Calculated values of mean nearest-neighbour distance and surface energy follow for 11 films that contain gallium. Method: MACE-MPA-0. Program: MACE.

```
crystal	crystal structure	film	mean nearest-neighbour distance (Å)	surface energy (J/m²)
GaInAs2(100)	C2	8.4 Å	2.5219	0.47
GaIn2As3(100)	Imm2	4.2 Å	2.5098	0.41
GaIn2As2P(11-20)	P3m1	6.2 Å	2.5080	0.52
MnGaNi2(100)	I4/mmm	7.6 Å	2.4996	1.79
AlGa2SbAs2(11-20)	P3m1	10.3 Å	2.4944	0.50
Al3Ga2SbAs4(11-20)	R3m	4.1 Å	2.4625	0.53
Al3GaInAs5(11-20)	R3m	4.1 Å	2.4579	0.52
GaInP2(100)	Pmn2_1	4.0 Å	2.3723	0.54
AlGa4P5(11-20)	R3m	5.7 Å	2.3345	0.76
AlGaIn4N6(010)	Cm	10.2 Å	2.0067	1.43
LiGaO2(11-20)	R-3m	7.3 Å	1.9598	1.45
```

On the whole, the surface energy is lower where the mean nearest-neighbour distance is larger. MnGaNi2(100) and GaInP2(100) are an exception. The mean nearest-neighbour distance of MnGaNi2(100), 2.4996 Å, exceeds that of GaInP2(100), 2.3723 Å, yet the surface energy of MnGaNi2(100) is higher: 1.79 J/m² against 0.54 J/m². GaInAs2(100) and MnGaNi2(100) have nearly the same mean nearest-neighbour distance (2.5219 Å and 2.4996 Å) but clearly different surface energy: 0.47 J/m² against 1.79 J/m².